Crystals that contain cobalt: formation energy and degree of spin polarisation near the Fermi level

The 13 crystals that contain cobalt in this table are compared by formation energy and degree of spin polarisation near the Fermi level. The calculations used PBEsol and were run in Quantum ESPRESSO.

```
crystal      structure  formation energy (eV/atom)  degree of spin polarisation (%)
CoPd3           P4/mmm                        0.12                             62.5
FeCoNi2           Cmmm                       −0.04                             60.9
MnCoPt6         P4/mmm                       −0.17                             26.7
CoAg         NiAs type                        0.47                             74.0
Co8SiN           P-42m                        0.31                             27.4
CoCu3       Cu3Au type                        0.19                             71.8
AlFeCoNi          P4mm                       −0.28                             57.4
CoRh         NiAs type                        0.08                             30.8
Co3Ir             R-3m                        0.10                             38.0
MnCo2Ni4Ru        Pmm2                        0.08                              1.1
Co2NiPd           Pmmm                        0.06                             75.9
CoCu3           P4/mmm                        0.10                             58.3
Co3Ni2            C2/m                        0.00                             67.8
```

No crystal in the table exceeds the degree of spin polarisation near the Fermi level of Co2NiPd, which is 75.9 %, and none falls below that of MnCo2Ni4Ru, which is 1.1 %. Sorted by formation energy, the crystals show no systematic order in degree of spin polarisation near the Fermi level.